# Distance to the site's neighbours, substitution energy and change in volume per atom for a set of point defects in crystals that contain aluminium

Here are the distance to the site's neighbours, substitution energy and change in volume per atom for 7 point defects in crystals that contain aluminium. All values were calculated with SevenNet-0+D3(BJ), using SevenNet.

| crystal | crystal structure | defect | mean distance to neighbours (Å) | substitution energy (eV) | change in volume (%) |
|---|---|---|---|---|---|
| Al4GaSb5 | Imm2 | Te-doped, cell of 30 atoms | 2.7252 | -0.265 | 0.109 |
| Al2CdS4 | I-4 | Zn-doped, cell of 35 atoms | 2.3333 | 1.758 | -0.003 |
| Al2SiO5 | Pnnm | Sn-doped, cell of 32 atoms | 2.0364 | 5.848 | 4.781 |
| Al3In2Sb2As3 | R3m | Sn-doped, cell of 30 atoms | 2.7100 | 0.365 | -0.231 |
| ScAlIn2O6 | P-6m2 | Cl-doped, cell of 30 atoms | 2.1962 | 3.289 | 4.260 |
| Al6Sb2As3P | Cm | Sn-doped, cell of 24 atoms | 2.6002 | 1.459 | 1.905 |
| AlBiO3 | R3c | Cd-doped, cell of 40 atoms | 2.2258 | 6.590 | 3.643 |

Sn-doped Al2SiO5 has the largest change in volume per atom in the table, 4.781 %, and Sn-doped Al3In2Sb2As3 the smallest, -0.231 %. Crystals with a larger change in volume per atom mostly have a smaller distance to the site's neighbours.

Compare Te-doped Al4GaSb5 and Zn-doped Al2CdS4: the change in volume per atom is larger for Te-doped Al4GaSb5 (0.109 %, against -0.003 %), but the distance to the site's neighbours is larger (2.7252 Å, against 2.3333 Å). For the 3 crystals that contain oxygen, the average change in volume per atom is 4.228 %. For all the others it is 0.445 %.